## Computed outward shift of the neighbours, maximum shift of a host atom and defect formation energy for point defects in crystals that contain potassium

This table brings together 7 point defects in crystals that contain potassium and reports their outward shift of the neighbours, maximum shift of a host atom and defect formation energy, which we compute with SevenNet-l3i5+D3(BJ) in SevenNet 0.13.0.

<table>
<tr><th>crystal</th><th>crystal structure</th><th>defect</th><th>mean outward shift of neighbours (Å)</th><th>max. shift of a host atom (Å)</th><th>defect formation energy (eV)</th></tr>
<tr><td>KInS2</td><td>R-3m</td><td>In-on-K antisite, cell of 28 atoms</td><td>-0.011</td><td>0.024</td><td>2.07</td></tr>
<tr><td>KNbO3</td><td>Amm2</td><td>K vacancy, cell of 29 atoms</td><td>0.025</td><td>0.039</td><td>4.69</td></tr>
<tr><td>KNaI2</td><td>R-3m</td><td>K vacancy, cell of 27 atoms</td><td>0.011</td><td>0.084</td><td>2.78</td></tr>
<tr><td>K2TaNbO6</td><td>P4/mmm</td><td>K vacancy, cell of 29 atoms</td><td>0.024</td><td>0.091</td><td>4.56</td></tr>
<tr><td>KCaCO3F</td><td>P-6m2</td><td>O vacancy, cell of 27 atoms</td><td>-0.206</td><td>0.206</td><td>4.52</td></tr>
<tr><td>KLiAgI3</td><td>Pmm2</td><td>Li vacancy, cell of 23 atoms</td><td>-0.066</td><td>0.252</td><td>2.24</td></tr>
<tr><td>K3Nb3B2O12</td><td>P-62m</td><td>B vacancy, cell of 39 atoms</td><td>0.245</td><td>0.480</td><td>10.61</td></tr>
</table>

At the top of the range in outward shift of the neighbours stands the B vacancy in K3Nb3B2O12 with 0.245 Å. At the bottom stands the O vacancy in KCaCO3F with -0.206 Å. On the whole, the outward shift of the neighbours grows with the defect formation energy: where the defect formation energy is higher, the outward shift of the neighbours is mostly larger too. The O vacancy in KCaCO3F and the In-on-K antisite in KInS2 run against this trend: the O vacancy in KCaCO3F has the higher defect formation energy (4.52 eV against 2.07 eV), yet its outward shift of the neighbours is smaller, -0.206 Å against -0.011 Å. The defect formation energy hardly separates the K vacancy in K2TaNbO6 from the O vacancy in KCaCO3F, at 4.56 eV and 4.52 eV, while the outward shift of the neighbours does, at 0.024 Å and -0.206 Å. A mean outward shift of the neighbours of 0.098 Å characterizes the 3 crystals that contain niobium, while the remaining crystals average -0.068 Å.